## Table of ionisation energy and band gap for films that contain germanium

The following ionisation energy and band gap of 7 films that contain germanium were calculated with VASP 6.6.1 at the TPSS level. All crystal structures are those relaxed with PBE before the present runs.

```
crystal         crystal structure             film  ionisation energy (eV)  band gap (eV)
In2Ge2O7(110)                C2/m           16.0 Å                    7.41            1.6
HgGeAsN(11-20)               P3m1            3.9 Å                    5.20            1.7
SiGe2(100)                 Pmn2_1  4.0 Å, H-capped                    5.06            2.2
Si3Ge(010)                 P2_1/m  7.8 Å, H-capped                    4.92            1.8
Ge2SnTe3(010)                  Cm            6.5 Å                    4.82            0.6
SiGe(11-20)                  P3m1  7.9 Å, H-capped                    4.67            1.3
HfGeN2O(010)                   Cc            9.3 Å                    4.43            1.8
```

In this set, ionisation energies and band gaps vary without any clear connection. In2Ge2O7(110) has the highest ionisation energy in the table (7.41 eV), and HfGeN2O(010) has the lowest ionisation energy (4.43 eV).